## Point defects in crystals that contain barium and their maximum gap near the Fermi level and maximum atomic spin moment

Here we have 10 point defects in crystals that contain barium, and for each of them the maximum gap near the Fermi level and maximum atomic spin moment as calculated with HSE06. The calculations were run in the unnamed plane-wave code. Before these calculations, the structures had been relaxed with a different method, PBE.

```
crystal       crystal structure                                                                 defect  max. gap near the Fermi level (eV)  max. spin moment of an atom (μB)
Ba2SrTi3O9                 P4mm                             Ti vacancy (site 1 of 3), cell of 29 atoms                               1.020                             0.638
Ba2NaCu2AgO4                P-1                                             Pb-doped, cell of 30 atoms                               1.297                             0.073
Ba2MnO3                    C2/c                                             Cr-doped, cell of 24 atoms                               2.088                             3.908
BaTiO3                     Cmm2  Ti vacancy, +2.4% biaxial strain in the (110) plane, cell of 29 atoms                               2.174                             0.586
Ba3HfTi2O9                 Pmm2                             Ba vacancy (site 2 of 2), cell of 29 atoms                               2.401                             0.668
BaSrCa2N2Cl2                R3m                                             Te-doped, cell of 32 atoms                               2.582                             0.218
Ba2BiSbCl2O4               Amm2                            Cl vacancy (21-fold site), cell of 29 atoms                               2.911                             0.016
Ba2TaAlO6                P4/mmm                                           Ta vacancy, cell of 39 atoms                               3.377                             0.607
Ba2ZrSnO6                 Fm-3m                                              N-doped, cell of 40 atoms                               3.768                             0.680
BaZrO3                   I4/mcm                                             Sc-doped, cell of 30 atoms                               4.108                             0.100
```

Between the maximum atomic spin moment and the maximum gap near the Fermi level there is no clear relation in this table. The maximum atomic spin moment spans from 0.016 μB for the Cl vacancy in Ba2BiSbCl2O4 up to 3.908 μB for Cr-doped Ba2MnO3.